## Calculated net spin moment per atom and work function of films with (0001) faces

This section collects net spin moment per atom and work function for 7 films with (0001) faces. All values are my own PBEsol results from VASP.

```
crystal           crystal structure                     film  net moment per atom (μB)  work function (eV)
Ti20Al9In6(0001)                  –  11 Å, In at the surface                     0.098               4.446
Sr3MnN3(0001)                P6_3/m                   10.4 Å                     0.143               2.598
Co3W(0001)                 P6_3/mmc                    6.1 Å                     0.389               5.188
CoCu(0001)                        –   8 Å, Cu at the surface                     0.790               5.056
FeRu2(0001)                       –  13 Å, Fe at the surface                     0.841               4.581
Co3Cu2(0001)                      –  10 Å, Cu at the surface                     0.951               5.078
Co2Ni(0001)               CdI2 type                   18.0 Å                     1.302               5.276
```

I see a general tendency for net spin moment per atom and work function to increase together. The tendency does not hold for FeRu2(0001) and Co3W(0001). Although FeRu2(0001) has the larger net spin moment per atom, 0.841 μB compared with 0.389 μB, its work function of 4.581 eV is smaller than the 5.188 eV of Co3W(0001). The net spin moment per atom ranges from 0.098 μB for Ti20Al9In6(0001) to 1.302 μB for Co2Ni(0001).